# Computed maximum shift of a host atom and density of states near the Fermi level of point defects in crystals that contain sulfur

Below you will find 13 point defects in crystals that contain sulfur with their maximum shift of a host atom and density of states near the Fermi level, all of them computed with PBEsol in VASP.

| crystal | crystal structure | defect | max. shift of a host atom (Å) | DOS within 0.4 eV of the Fermi level (states/eV per atom) |
|---|---|---|---|---|
| KCu4S3 | P4/mmm | H interstitial, cell of 33 atoms | 1.158 | 0.400 |
| HfMoPb2S4 | P-6m2 | Mo vacancy, cell of 31 atoms | 0.535 | 0.521 |
| HfSnTe2S2 | Imma | Sn-on-Te antisite, cell of 24 atoms | 0.491 | 0.307 |
| TiSn3Se4S4 | C2/m | Sn-on-Se antisite, cell of 24 atoms | 0.479 | 0.286 |
| Pd3Bi2S2 | R-3m | Bi-on-Pd antisite, cell of 28 atoms | 0.399 | 0.450 |
| GaCuS2 | R-3m | Ga vacancy, cell of 27 atoms | 0.217 | 0.433 |
| Re3As2S3 | P-62m | As-on-Re antisite, cell of 24 atoms | 0.190 | 0.567 |
| Cd2SeS | R-3m | Se vacancy, cell of 27 atoms | 0.156 | 0.118 |
| MnS2 | Pa-3 | S vacancy, cell of 23 atoms | 0.141 | 0.785 |
| TaMoS4 | – | Ta vacancy, sheet, cell of 35 atoms | 0.128 | 0.546 |
| Pt3Se4S2 | C2/m | S vacancy, cell of 26 atoms | 0.116 | 0.297 |
| NaCu4S4 | P-3m1 | Cu vacancy (4-fold site), cell of 35 atoms | 0.064 | 0.307 |
| ReMoTe2S2 | Imm2 | Te-on-S antisite (next to 2 Mo and 1 Re), cell of 24 atoms | 0.050 | 0.426 |

The maximum shift of a host atom ranges from 0.050 Å for the Te-on-S antisite in ReMoTe2S2 to 1.158 Å for the H interstitial in KCu4S3. The maximum shift of a host atom does not follow the density of states near the Fermi level in any obvious pattern here.